# Crystals that contain potassium: density and volume per atom

This table gives calculated density and volume per atom of 10 crystals that contain potassium. The calculations were done with MACE-MPA-0 in MACE. The mean atomic mass is not a calculated result. It follows from the chemical formula.

| crystal | structure | mean atomic mass (u) | density (g/cm³) | volume per atom (Å³) |
|---|---|---|---|---|
| K2NaMnF6 | I4/mmm | 27.01 | 2.90 | 15.463 |
| KIO4 | F-43m | 38.33 | 2.66 | 23.967 |
| KCaNbSnO6 | F-43m | 38.68 | 4.80 | 13.386 |
| K6TaNbS16 | C2 | 42.56 | 2.64 | 26.753 |
| KNaTaNbO6 | F-43m | 43.19 | 5.52 | 12.989 |
| K3Sr | Cu3Au type | 51.23 | 1.24 | 68.384 |
| KScPb2O6 | Amm2 | 59.44 | 6.24 | 15.825 |
| K2SnPbCl6 | P4/mmm | 61.68 | 2.86 | 35.834 |
| KTl2MoF6 | Fm-3m | 65.78 | 5.46 | 19.992 |
| KI | rock salt | 83.00 | 2.99 | 46.054 |

No crystal in the table exceeds the volume per atom of K3Sr, 68.384 Å³, and none falls below that of KNaTaNbO6, 12.989 Å³. Most crystals with a larger volume per atom have a lower density, with some exceptions. Compare KI and KIO4. With 46.054 Å³, the volume per atom of KI is larger than the 23.967 Å³ of KIO4, yet its density, 2.99 g/cm³, is higher than 2.66 g/cm³. Although the atoms of KI take up more room than those of KIO4, KI is denser. The reason is its higher mean atomic mass, 83.00 u compared with 38.33 u. Density is mean atomic mass divided by volume per atom, so the heavier atoms outweigh the larger volume. A mean volume per atom of 16.542 Å³ holds for the 4 crystals that contain oxygen. The rest average 35.413 Å³.